The values in the table are not measured but calculated: density of states near the Fermi level and distance to the site's neighbours for 11 point defects in crystals that contain nitrogen, obtained with r2SCAN in the unnamed plane-wave code.

```
crystal     crystal structure                      defect  DOS within 0.4 eV of the Fermi level (states/eV per atom)  mean distance to neighbours (Å)
NbN                   WC type  Ge-doped, cell of 36 atoms                                                       0.23                            2.356
HfMoCN                   P3m1  Zr-doped, cell of 36 atoms                                                       0.37                            2.333
Ta3Nb3C2N4                 Cm                    16.7% Si                                                       0.34                            2.364
ZrHf2Ta3N6               P3m1                    8.33% Nb                                                       0.29                            2.236
WN                    WC type                     12.5% F                                                       0.41                            2.375
Hf2Ti5N7                 C2/m                     14.3% C                                                       0.37                            2.145
CrMo3N4                 P-3m1  Al-doped, cell of 32 atoms                                                       0.42                            2.037
Zr3NbC2N2                R-3m   W-doped, cell of 32 atoms                                                       0.30                            2.237
Sc3InN                  Pm-3m  Sn-doped, cell of 35 atoms                                                       0.48                            3.152
NbMoN2                   Pmm2  Hf-doped, cell of 32 atoms                                                       0.36                            2.232
HfTi4N5                  R-3m                        5% O                                                       0.39                            2.252
```

The density of states near the Fermi level ranges from 0.23 states/eV per atom for Ge-doped NbN up to 0.48 states/eV per atom for Sn-doped Sc3InN. Comparing the distance to the site's neighbours and the density of states near the Fermi level column, we find no clear trend between them.